**Net spin moment per atom and degree of spin polarisation near the Fermi level in crystals of three elements, computed values**

For 19 crystals of three elements, net spin moment per atom and degree of spin polarisation near the Fermi level were computed using r2SCAN in Quantum ESPRESSO, and the results are collected below. The crystal structures were relaxed beforehand with PBE.

```
crystal    structure  net moment per atom (μB)  degree of spin polarisation (%)
MnCoPt          P3m1                      2.08                             62.8
Fe2CoPd       P4/mmm                      2.08                             41.1
Zr3VN4          Cmmm                      0.03                             16.9
Fe6CoPt       P4/mmm                      2.49                             33.4
MnCoNi          P3m1                      2.03                             70.5
MnFeNi2       P4/mmm                      2.02                             48.5
FeNi6Pt       P4/mmm                      0.96                             70.5
MnNi2Mo       P4/mmm                      1.21                             17.4
Co6WMo         P-6m2                      0.48                             10.7
Fe2Ni3Pt3       Cmmm                      1.31                             53.7
CoCuPt          P3m1                      0.74                             58.7
VWO4            Cmmm                      0.37                             74.9
ZnFeNi2         Pmmm                      1.00                             44.1
MnFeNi2         Pmmm                      2.06                             49.7
CoNiB2        P4/mmm                      0.22                             23.3
TaMnN2         P-6m2                      1.01                             84.5
MnZnNi2         Pmmm                      1.18                              0.9
Mn3CoSi4          R3                      0.83                             42.2
MnCoPd          P3m1                      2.07                             66.4
```

Within this set, the degree of spin polarisation near the Fermi level cannot be read off from the net spin moment per atom. Similar net spin moment per atom, different degree of spin polarisation near the Fermi level: ZnFeNi2 has 1.00 μB and 44.1 %, TaMnN2 has 1.01 μB and 84.5 %.